## Notes on films with (10-10) faces: minimum direct gap and electron affinity

The table below covers 9 films with (10-10) faces. Its columns give the minimum direct gap and electron affinity. None of these values was measured. They come from LDA calculations in GPAW. The crystal structures were relaxed beforehand with a different method, PBE.

| crystal | crystal structure | film | minimum direct gap (eV) | electron affinity (eV) |
|---|---|---|---|---|
| SiC(10-10) | wurtzite | 21.4 Å, H-capped | 2.77 | 2.503 |
| GaP(10-10) | wurtzite | 10.1 Å | 1.49 | 4.003 |
| Al6As5P(10-10) | P31m | 18.1 Å | 1.60 | 4.106 |
| ZnS(10-10) | – | 10 Å, S at the surface | 2.04 | 4.192 |
| GaN(10-10) | wurtzite | 5.6 Å | 2.06 | 4.230 |
| CdTe(10-10) | wurtzite | 12.1 Å | 1.03 | 4.510 |
| MgZnO2(10-10) | R-3m | 3.5 Å | 1.39 | 4.592 |
| MgZnSe2(10-10) | P6_3mc | 7.2 Å | 1.53 | 4.695 |
| CdSe(10-10) | wurtzite | 15.2 Å | 0.87 | 5.095 |

SiC(10-10) has the largest minimum direct gap in the table, at 2.77 eV. CdSe(10-10) has the smallest minimum direct gap, at 0.87 eV. In most cases a larger minimum direct gap goes with a smaller electron affinity. Compare GaN(10-10) with GaP(10-10). The minimum direct gap is 2.06 eV for GaN(10-10) and 1.49 eV for GaP(10-10). By the tendency, you would expect the opposite of what we find: the electron affinity of GaN(10-10) is larger, 4.230 eV against 4.003 eV.